The table gives the volume per atom, Fermi velocity and formation energy calculated for 8 crystals that contain tantalum. The calculations were performed with Quantum ESPRESSO 7.5 at the WC level.

```
crystal             volume per atom (Å³)  mean Fermi velocity (×10⁵ m/s)  formation energy (eV/atom)
TaNbC2 (P4/mmm)                     11.0                            8.61                     −0.6639
TiTaC2 (P4/mmm)                     10.5                            6.87                     −0.8748
TaIr3 (Cu3Au type)                  14.7                            6.07                     −0.6859
TaRh3 (Cu3Au type)                  14.3                            5.32                     −0.6270
TaRu3 (Cu3Au type)                  14.4                            4.88                     −0.1802
TaWSiC (P3m1)                       13.1                            3.27                     −0.1924
TaPt3 (Cu3Au type)                  15.5                            2.55                     −0.5534
TaPd3 (Cu3Au type)                  15.2                            2.09                     −0.3387
```

In most cases, the volume per atom is smaller where the Fermi velocity is higher. This tendency does not hold for TaIr3 and TaWSiC. Although TaIr3 has the higher Fermi velocity of the two (6.07 ×10⁵ m/s against 3.27 ×10⁵ m/s), its volume per atom, 14.7 Å³, is larger than that of TaWSiC, 13.1 Å³. A mean volume per atom of 11.5 Å³ is obtained for the 3 crystals that contain carbon, and one of 14.8 Å³ for the remaining crystals.